We calculated the effective electron mass and minimum direct gap of 9 crystals that contain antimony with r2SCAN+D3(BJ), using VASP, and the results are collected in the table. The geometry of each crystal comes from an earlier relaxation with PBEsol. It should be said that such calculations cannot tell us whether each of these crystals can actually be made. Some are known only on paper.

\begin{tabular}{lrr}
\hline
crystal & electron mass (mₑ) & minimum direct gap (eV) \\
\hline
AlGa4Sb5 (I-4) & 0.04 & 0.77 \\
Al2GaSb2As (Imm2) & 0.17 & 0.98 \\
GaAlSb2 (Pmc2\_1) & 0.15 & 0.81 \\
Al5Sb4As (R3m) & 0.16 & 0.80 \\
SbF3 (Pnma) & 2.93 & 5.37 \\
Al3Sb2As (I-4m2) & 0.20 & 1.33 \\
Mg4SbNCl2 (I-4m2) & 0.23 & 1.25 \\
AlInSbP (P3m1) & 0.11 & 0.45 \\
AlIn4Sb5 (R3m) & 0.03 & 0.41 \\
\hline
\end{tabular}

No crystal in the table exceeds SbF3 in effective electron mass, which reaches 2.93 mₑ there, and none falls below AlIn4Sb5, at 0.03 mₑ. As a rule, though not a strict one, the crystals with a larger minimum direct gap are also those with a larger effective electron mass. The tendency does not always hold. For AlGa4Sb5 the minimum direct gap is 0.77 eV, for AlInSbP it is 0.45 eV. The effective electron mass of AlGa4Sb5 is 0.04 mₑ, which is smaller than the 0.11 mₑ of AlInSbP.